# Computed minimum direct gap and mean nearest-neighbour distance for a set of crystals of space group Cmmm

For each of 14 crystals of space group Cmmm, the table gives the minimum direct gap and mean nearest-neighbour distance as calculated with PBEsol in VASP.

| crystal | minimum direct gap (eV) | mean nearest-neighbour distance (Å) |
|---|---|---|
| Rb6BrCl5 | 4.4 | 3.377 |
| Cs2Ca2BrCl5 | 5.0 | 2.908 |
| Sr2I2O | 2.7 | 2.874 |
| Li6ICl5 | 5.5 | 2.509 |
| Mg2AlTlCl8 | 3.7 | 2.386 |
| AlCuCl4 | 1.3 | 2.331 |
| Ca3MgO4 | 3.9 | 2.295 |
| SrZr2PbO6 | 3.1 | 2.194 |
| Zr2HfPb3O9 | 2.4 | 2.181 |
| La4PtO8 | 2.0 | 2.133 |
| Sr3Ti2SnO9 | 2.6 | 2.099 |
| TaSbO4 | 0.8 | 2.030 |
| YAl7N8 | 3.1 | 2.009 |
| MgPt3O6 | 0.3 | 2.009 |

Crystals with a larger mean nearest-neighbour distance tend to have a larger minimum direct gap. Counter to this, AlCuCl4 combines a larger mean nearest-neighbour distance than YAl7N8 (2.331 Å against 2.009 Å) with a smaller minimum direct gap (1.3 eV against 3.1 eV).

The mean nearest-neighbour distance of AlCuCl4, 2.331 Å, is close to that of Ca3MgO4, 2.295 Å. Their minimum direct gap differs markedly, 1.3 eV against 3.9 eV. Averaged over the 5 crystals that contain chlorine, the minimum direct gap is 4.0 eV. The average over the others is 2.3 eV. The minimum direct gap ranges from 0.3 eV for MgPt3O6 to 5.5 eV for Li6ICl5.